The table lists the effective hole mass, minimum direct gap and effective electron mass of 6 crystals that contain nitrogen, calculated with HSE06 in VASP. The geometries used were relaxed with PBEsol in advance. Mean atomic masses are taken from the formulae, not from the calculations.

```
crystal         mean atomic mass (u)  hole mass (mₑ)  minimum direct gap (eV)  electron mass (mₑ)
MgTiN2 (I-42d)                  25.0            1.93                     3.87               0.793
ScBN2 (P3m1)                    20.9            1.06                     3.18               0.961
TiZnN2 (I-42d)                  35.3            0.92                     3.72               0.659
TiCdN2 (I-42d)                  47.1            0.91                     3.69               0.632
GaBN2 (P3m1)                    27.1            0.69                     4.78               0.390
InBN2 (P3m1)                    38.4            0.52                     1.90               0.245
```

On the whole, the effective hole mass rises with the effective electron mass. For ScBN2 and MgTiN2 the order is different: ScBN2 has the larger effective electron mass (0.961 mₑ versus 0.793 mₑ), while its effective hole mass (1.06 mₑ) is smaller than that of MgTiN2 (1.93 mₑ). Crystals that contain boron (3 in the table) average 0.76 mₑ in effective hole mass, and the rest 1.25 mₑ. The effective hole mass of MgTiN2 is the largest in the table, at 1.93 mₑ, and that of InBN2 the smallest, at 0.52 mₑ.